This table contains bulk modulus and effective electron mass of 9 crystals of space group Pm-3m. The values come from PBEsol calculations run in VASP.

```
crystal	bulk modulus (GPa)	electron mass (mₑ)
Ba3GeSe4	43	0.18
Ba3GeS4	49	0.21
Mg3SbH3	40	0.23
Li3BrO	53	0.39
Sr4SeO3	68	0.45
Ca4SO3	89	0.49
K4H3Br	15	0.53
Li3AgF4	68	0.56
Na4HCl3	25	0.61
```

Sorting the entries by bulk modulus does not produce any clear trend in effective electron mass. Separating the 3 crystals that contain hydrogen from the others gives mean bulk moduli of 27 GPa and 62 GPa, respectively.